# Table of transverse speed of sound, band gap, mean nearest-neighbour distance and bulk modulus for crystals of three elements

In this exercise we look at 12 crystals of three elements. Their transverse speed of sound, band gap, mean nearest-neighbour distance and bulk modulus were calculated with WC, using SIESTA, and are listed in the table.

```
crystal,structure,transverse speed of sound (km/s),band gap (eV),mean nearest-neighbour distance (Å),bulk modulus (GPa)
Pb4Se3S,Pm-3m,1.96,0.2,3.05,56
Pb4SeS3,Pm-3m,2.06,0.3,3.00,60
MgAuF3,cubic perovskite,2.19,0.0,2.13,93
HfRuTe,half-Heusler,2.35,0.3,2.71,152
Ga4Sb3P,P-43m,2.52,0.0,2.52,55
HfCdN2,I4_1/amd,2.96,0.7,2.21,190
LiPSe2,P4/mmm,3.00,0.0,2.59,70
AlInP2,P-4m2,3.21,1.5,2.43,75
LiBeAs,P4/nmm,3.32,1.1,2.43,63
BaNbO3,cubic perovskite,3.90,0.0,2.21,189
CaAl2C2,P2/m,4.57,0.0,2.09,100
ScNbB4,P6/mmm,6.77,0.0,2.01,248
```

In most cases, a crystal with a higher bulk modulus has a smaller mean nearest-neighbour distance. Against this tendency, HfRuTe has a higher bulk modulus than LiBeAs (152 GPa against 63 GPa) and still a larger mean nearest-neighbour distance (2.71 Å against 2.43 Å). Looking at the bulk modulus column, the highest value belongs to ScNbB4 (248 GPa) and the lowest to Ga4Sb3P (55 GPa). Splitting the table, the 3 crystals that contain selenium give a mean bulk modulus of 62 GPa and the remaining ones 129 GPa.

Usually, the band gaps calculated with WC fall below the measured ones.